## Point defects in crystals that contain oxygen: calculated maximum atomic spin moment and maximum gap near the Fermi level

For each of the 10 point defects in crystals that contain oxygen below, the maximum atomic spin moment and maximum gap near the Fermi level were calculated with PBEsol, using Quantum ESPRESSO 7.5.

| crystal | crystal structure | defect | max. spin moment of an atom (μB) | max. gap near the Fermi level (eV) |
|---|---|---|---|---|
| Al2AsPO8 | I-4 | Cd-doped, cell of 24 atoms | 0.134 | 4.042 |
| NaHO | P2_1/m | 12.5% F, +0.75% biaxial strain in the (010) plane | 0.298 | 1.486 |
| Ga2O3 | C2/m | 8.33% Hg | 0.159 | 1.495 |
| TiSiO4 | P2 | N-doped, cell of 36 atoms | 0.554 | 2.668 |
| AlGaO3 | R32 | Pb-doped, cell of 40 atoms | 0.131 | 1.902 |
| MgZnO2 | R3m | Mg vacancy, cell of 27 atoms | 0.300 | 1.855 |
| ZnWO4 | F-43m | 25% V | 0.198 | 3.947 |
| YNbO4 | P2/c | Nb vacancy, cell of 23 atoms | 0.840 | 2.257 |
| Mg2TiGeO6 | R3 | Ti-on-Mg antisite (site 1 of 2), cell of 40 atoms | 0.581 | 3.058 |
| SnSiO4 | P2 | 8.33% N | 0.488 | 1.504 |

The maximum atomic spin moment is largest for the Nb vacancy in YNbO4, at 0.840 μB, and smallest for Pb-doped AlGaO3, at 0.131 μB. No clear trend links the maximum atomic spin moment to the maximum gap near the Fermi level among these crystals. Although the maximum gap near the Fermi level is nearly equal for Ga2O3 with 8.33% Hg and SnSiO4 with 8.33% N (1.495 eV against 1.504 eV), their maximum atomic spin moment differs markedly: 0.159 μB against 0.488 μB.